**Crystals of space group Pm that contain nitrogen, calculated formation energy, density of states near the Fermi level and volume per atom**

The table lists formation energy, density of states near the Fermi level and volume per atom for 8 crystals of space group Pm that contain nitrogen, calculated with PBEsol in Quantum ESPRESSO.

\begin{tabular}{lrrr}
\hline
crystal & formation energy (eV/atom) & DOS within 0.2 eV of the Fermi level (states/eV per atom) & volume per atom (Å³) \\
\hline
AlGa3As3N & -0.30 & 0.0 & 19.3 \\
Zr2HfTiN2 & -1.40 & 0.5 & 14.6 \\
Zr2NbCN2 & -1.07 & 0.5 & 12.5 \\
ZrHf3C2N2 & -1.53 & 0.2 & 11.9 \\
Ta2NbCN2 & -1.01 & 0.2 & 11.5 \\
NbW2CN2 & -0.52 & 0.3 & 11.0 \\
NbMo2CN2 & -0.58 & 0.4 & 10.9 \\
NbV2CN2 & -0.87 & 0.2 & 10.1 \\
\hline
\end{tabular}

At 19.3 Å³, the volume per atom of AlGa3As3N is the largest volume per atom in the table. At 10.1 Å³, that of NbV2CN2 is the smallest volume per atom. These entries show no clear dependence of the formation energy on the volume per atom.